Calculation of ionisation energy, electron affinity and band gap for films that contain oxygen

Below, 10 films that contain oxygen are listed together with their ionisation energy, electron affinity and band gap, which were obtained from SCAN calculations in VASP 6.6.1. Prior to these calculations, all structures were relaxed with PBE.

| crystal | crystal structure | film | ionisation energy (eV) | electron affinity (eV) | band gap (eV) |
|---|---|---|---|---|---|
| Si4SeO7(010) | – | 9 Å, Se at the surface | 5.955 | 4.9 | 1.0 |
| Mg2ZnCdO4(11-20) | P3m1 | 8.4 Å | 5.872 | 4.1 | 1.8 |
| TiSnO4(010) | Cmmm | 10.1 Å | 7.499 | 5.6 | 1.9 |
| NbVO5(010) | Cm | 5.6 Å | 7.532 | 5.2 | 2.4 |
| Ga2Ge2O7(001) | C2/c | 9.3 Å | 7.751 | 4.5 | 3.2 |
| LaLuO3(11-20) | – | 8 Å, La at the surface | 4.391 | 1.1 | 3.3 |
| NaAlO2(010) | Pna2_1 | 10.6 Å | 5.939 | 2.4 | 3.5 |
| PbCO3(010) | Pnma | 7.9 Å | 7.151 | 3.2 | 3.9 |
| Al2O3(0001) | R-3c | 8.7 Å | 6.963 | 1.5 | 5.4 |
| SiO2(110) | C222_1 | 4.4 Å | 8.780 | 2.7 | 6.1 |

- The smallest band gap was calculated for Si4SeO7(010) and the largest for SiO2(110), with values of 1.0 eV and 6.1 eV respectively.
- Where the band gap is larger, the electron affinity is mostly smaller.
- Against the trend, a larger band gap is found for SiO2(110) than for LaLuO3(11-20) (6.1 eV and 3.3 eV), whereas the electron affinity of SiO2(110) is larger: 2.7 eV, compared with 1.1 eV.
- A deviation of the same kind is observed for TiSnO4(010) relative to Si4SeO7(010). The band gap of TiSnO4(010) is larger, at 1.9 eV against 1.0 eV, but a larger electron affinity is obtained for it (5.6 eV against 4.9 eV).